Calculated lattice parameter a and density of crystals with the rutile structure that contain selenium

The table below lists the lattice parameter a and density of 8 crystals with the rutile structure that contain selenium, all calculated with r2SCAN in VASP.

```
crystal  a (Å)  density (g/cm³)
PbSe2    6.668             6.52
TiSe2    6.182             5.00
MoSe2    6.161             6.54
SiSe2    6.140             4.68
IrSe2    5.658             9.31
RhSe2    5.657             6.98
RuSe2    5.636             7.06
OsSe2    5.623             9.43
```

Where the lattice parameter a is larger, the density is usually lower. An exception to watch for is PbSe2. Its lattice parameter a of 6.668 Å is above the 6.140 Å of SiSe2, and still its density (6.52 g/cm³) is higher than that of SiSe2 (4.68 g/cm³). Of all the entries, PbSe2 has the largest lattice parameter a, at 6.668 Å, and OsSe2 has the smallest, at 5.623 Å. The lattice parameter a barely differs between IrSe2 (5.658 Å) and RuSe2 (5.636 Å). The density does: 9.31 g/cm³ against 7.06 g/cm³.